Results for crystals of space group P-43m that contain tellurium: formation energy, lattice parameter a and band gap

This table contains calculated values of formation energy, lattice parameter a and band gap for 10 crystals of space group P-43m that contain tellurium. The calculations used r2SCAN and were carried out in the unnamed plane-wave code.

| crystal | formation energy (eV/atom) | a (Å) | band gap (eV) |
|---|---|---|---|
| BeCu3Te4 | -0.144 | 5.793 | 0.0 |
| Hg4TeS3 | -0.196 | 6.093 | 0.0 |
| Hg4TeSe3 | -0.232 | 6.283 | 0.0 |
| Mn3CdTe4 | -0.564 | 6.413 | 0.7 |
| Zn3PbTe4 | -0.394 | 6.417 | 0.2 |
| Cd3HgTe4 | -0.472 | 6.561 | 0.7 |
| CdHg3Te4 | -0.287 | 6.571 | 0.0 |
| Y4P2Te3 | -1.019 | 6.940 | 0.3 |
| Y4As2Te3 | -1.067 | 7.002 | 0.3 |
| Y4Sb2Te3 | -0.977 | 7.180 | 0.2 |

On the whole, formation energy decreases as lattice parameter a increases. Entries with a larger lattice parameter a mostly show a lower formation energy. Compare CdHg3Te4 (lattice parameter a 6.571 Å, formation energy -0.287 eV/atom) with Mn3CdTe4 (lattice parameter a 6.413 Å, formation energy -0.564 eV/atom). Here the crystal with the larger lattice parameter a has the higher formation energy. The lattice parameter a rises step by step along Y4P2Te3 6.940 Å, Y4As2Te3 7.002 Å, Y4Sb2Te3 7.180 Å, where only one element changes, each time to the element below it in the same group.